This table gives calculated values of the work function and density of states near the Fermi level for 13 films that contain tantalum. All calculations were carried out with PBE in GPAW with local orbitals.

```
crystal         crystal structure                     film  work function (eV)  DOS within 0.2 eV of the Fermi level (states/eV per atom)
TaNbC(11-20)                 P3m1                    4.7 Å               3.510                                                        0.8
TiTaNbC3(010)                Imm2                    6.7 Å               3.592                                                        0.3
Ta2Nb3C5(001)                   –  11 Å, Ta at the surface               3.753                                                        0.4
TaAl(11-20)                  R-3m                    5.8 Å               3.823                                                        0.8
HfTaSi(010)                  Amm2                    3.5 Å               3.834                                                        1.0
TaSiC2(11-20)                 R3m                    8.0 Å               4.123                                                        0.2
Ta2NbGe6(001)                C222                   20.4 Å               4.419                                                        0.6
TaNbP2(100)                  Imm2                    5.0 Å               4.422                                                        0.9
Ta3W2N5(10-10)                  –    8 Å, W at the surface               4.562                                                        0.7
TiTaSi4(010)                 Amm2                    5.3 Å               4.599                                                        0.6
TaPO(010)                  P2_1/c                   11.4 Å               4.621                                                        0.3
Ta2RuRe(110)              Heusler                    6.8 Å               4.687                                                        0.8
TaAlRu2(110)                    –   8 Å, Ta at the surface               4.940                                                        0.8
```

The work function and the density of states near the Fermi level do not appear to be related in any clear way for these crystals. The 4 crystals that contain carbon have a mean density of states near the Fermi level of 0.4 states/eV per atom, compared with 0.7 states/eV per atom for the others.